# Longitudinal speed of sound, Debye temperature and maximum zone-centre phonon frequency without LO shift for a set of crystals that contain tellurium

This table lists the longitudinal speed of sound, Debye temperature and maximum zone-centre phonon frequency without LO shift of 12 crystals that contain tellurium. All values were calculated with MACE-MPA-0+D3(BJ) in MACE 0.3.16. These results do not establish that every crystal in the set can be made, and some of them exist only on paper.

```
crystal      structure  longitudinal speed of sound (km/s)  elastic Debye temperature (K)  max. phonon at Γ, no LO shift (cm⁻¹)
Hg4Te3Se           R3m                                 2.7                          130.9                                153.63
CdCu2GeTe4         I-4                                 3.3                          166.9                                193.46
Zn4CdTeSe4        Imm2                                 3.9                          214.0                                231.38
Sc3SbTe4Se2         Pm                                 3.1                          209.2                                235.62
MgHg4Te5          Imm2                                 2.8                          139.6                                237.05
MgCu2GeTe4         I-4                                 3.4                          168.8                                249.94
Ga4Te2SeS           Pm                                 3.5                          222.8                                280.85
Li2HgSiTe4       I-42m                                 2.8                          144.3                                364.31
Li3NbTe3Se         R3m                                 2.5                          140.2                                416.75
ScBiTeO2          I4mm                                 4.3                          280.1                                475.49
Zn5TeC2          P-62m                                 3.8                          240.8                                616.88
HfTeO4            Cmmm                                 5.9                          393.8                                659.41
```

As a rule, the Debye temperature is higher where the longitudinal speed of sound is higher. This is a tendency, not a strict law. Hg4Te3Se and Li3NbTe3Se go against this tendency. Hg4Te3Se has the higher longitudinal speed of sound of the two (2.7 km/s against 2.5 km/s), yet its Debye temperature (130.9 K) is lower than that of Li3NbTe3Se (140.2 K). Of the crystals listed, HfTeO4 has the highest Debye temperature (393.8 K) and Hg4Te3Se the lowest (130.9 K).